For 11 crystals of space group Amm2 that contain aluminium, formation energy, density and volume per atom were calculated with PBEsol in VASP 6.6.1 and are tabulated below. The column of mean atomic mass needs no calculation, since the formula fixes it.

| crystal | mean atomic mass (u) | formation energy (eV/atom) | density (g/cm³) | volume per atom (Å³) |
|---|---|---|---|---|
| NbAlPb2O6 | 63.0 | -2.249 | 8.6 | 12.16 |
| Ti3AlCoNiRh2 | 61.8 | -0.625 | 7.6 | 13.46 |
| TiTaAl2 | 70.7 | -0.321 | 7.3 | 16.07 |
| Al2Co3Ni | 48.2 | -0.335 | 7.2 | 11.19 |
| TiAl4W | 56.6 | -0.211 | 6.2 | 15.18 |
| Y2V2AlSb | 71.4 | -0.227 | 5.6 | 21.17 |
| AlGa2InSb4 | 96.0 | -0.091 | 5.3 | 30.24 |
| Sc2Al3GaN6 | 27.1 | -1.319 | 4.7 | 9.58 |
| AlGaB2N4 | 21.8 | -0.893 | 4.4 | 8.21 |
| Al5Ni | 32.3 | -0.100 | 3.6 | 14.71 |
| Al3InAsP3 | 45.5 | -0.428 | 3.4 | 22.19 |

Crystals whose volume per atom is larger tend to have a higher formation energy as well. One case against the tendency is Al3InAsP3 versus Al5Ni: volume per atom 22.19 Å³ against 14.71 Å³, but formation energy -0.428 eV/atom against -0.100 eV/atom, so the formation energy of Al3InAsP3 is lower. AlGa2InSb4 shows the largest volume per atom here (30.24 Å³), while AlGaB2N4 shows the smallest (8.21 Å³).